### Results for crystals of space group Cmmm that contain oxygen: volume per atom, lattice parameter c and lattice parameter b

Below are 7 crystals of space group Cmmm that contain oxygen with their volume per atom, lattice parameter c and lattice parameter b. All values were calculated with RPBE using VASP 6.6.1.

| crystal | volume per atom (Å³) | c (Å) | b (Å) |
|---|---|---|---|
| VWO4 | 11.1 | 2.8891 | 6.91 |
| BaSrHf2O6 | 14.8 | 4.2049 | 8.40 |
| WMoO4 | 11.4 | 2.7395 | 7.09 |
| GeSnO4 | 11.4 | 3.0997 | 6.71 |
| TiWO4 | 11.3 | 2.8911 | 6.98 |
| TiSnO4 | 11.9 | 3.1145 | 6.79 |
| HfWO4 | 12.4 | 3.0802 | 7.04 |

The largest lattice parameter c in the table belongs to BaSrHf2O6, at 4.2049 Å, and the smallest lattice parameter c belongs to WMoO4, at 2.7395 Å. In most cases, the crystals with a larger volume per atom also show a larger lattice parameter c. Not every pair fits. The volume per atom of WMoO4 is larger than that of TiWO4 (11.4 Å³ against 11.3 Å³), and still the lattice parameter c of WMoO4 is smaller (2.7395 Å against 2.8911 Å). The mean lattice parameter c is 2.9000 Å across the 4 crystals that contain tungsten, compared with 3.4730 Å across the others.